## A table of band gap, electron affinity and mean nearest-neighbour distance for films with (100) faces

Here we look at 9 films with (100) faces. For each one, the table gives the band gap, electron affinity and mean nearest-neighbour distance as calculated with PBEsol using Quantum ESPRESSO.

| crystal | crystal structure | film | band gap (eV) | electron affinity (eV) | mean nearest-neighbour distance (Å) |
|---|---|---|---|---|---|
| Li2GeO3(100) | Cmc2_1 | 9.6 Å | 3.8 | 2.465 | 1.80 |
| LiSiNO(100) | Pca2_1 | 7.8 Å | 3.6 | 2.502 | 1.69 |
| RbAuO2(100) | Cmcm | 11.8 Å | 1.0 | 2.762 | 2.19 |
| Hf4P4C(100) | I4/mmm | 4.5 Å | 0.6 | 3.749 | 2.35 |
| MgCd4Te3Se2(100) | I-4m2 | 9.0 Å | 1.4 | 3.977 | 2.67 |
| ZrBN2Cl(100) | I-4m2 | 5.9 Å | 1.8 | 4.195 | 1.74 |
| AlFeF5(100) | Immm | 3.6 Å | 0.4 | 4.742 | 1.79 |
| ZnTl2GeSe4(100) | I-42m | 11.9 Å | 0.6 | 4.954 | 2.60 |
| Ga3AsP2(100) | I-4m2 | 5.8 Å | 0.2 | 5.017 | 2.36 |

One trend stands out: when the band gap is larger, the electron affinity is in most cases smaller. Looking closely, ZrBN2Cl(100) and RbAuO2(100) do not fit the pattern. The band gap is 1.8 eV for ZrBN2Cl(100) and 1.0 eV for RbAuO2(100), while the electron affinity is 4.195 eV for ZrBN2Cl(100) and 2.762 eV for RbAuO2(100), so the electron affinity of ZrBN2Cl(100) is larger.